The table below lists the electron affinity and band gap of 12 sheets that contain tin, calculated at the PBE+D3(BJ) level with the unnamed plane-wave code.

```
crystal	form	electron affinity (eV)	band gap (eV)
BaSnF4	2 layers	2.16	3.419
MgSn2O3	single layer	2.62	2.148
SnO	3 layers	3.78	0.508
PtSnS4	3 layers	4.90	1.065
PtSnSe4	3 layers	4.91	0.384
Sn3Se2S4	single layer	5.17	1.267
ZrHfSn2S8	single layer	5.26	1.311
SnSeS	single layer	5.29	0.844
ZrTiSnSe6	single layer	5.36	0.208
GeSn2Se6	3 layers	5.42	0.362
TiSn3SeS7	2 layers	5.89	0.521
ZrSnS4	2 layers	6.35	0.214
```

Of the crystals listed, BaSnF4 has the largest band gap (3.419 eV) and ZrTiSnSe6 the smallest (0.208 eV). On the whole, crystals with a larger electron affinity have a smaller band gap. ZrHfSn2S8 and SnO are an exception: the electron affinity of ZrHfSn2S8 is larger (5.26 eV against 3.78 eV), but its band gap of 1.311 eV is larger than that of SnO (0.508 eV). For the 6 entries that contain selenium, the mean band gap is 0.598 eV. The remaining entries have a mean of 1.444 eV.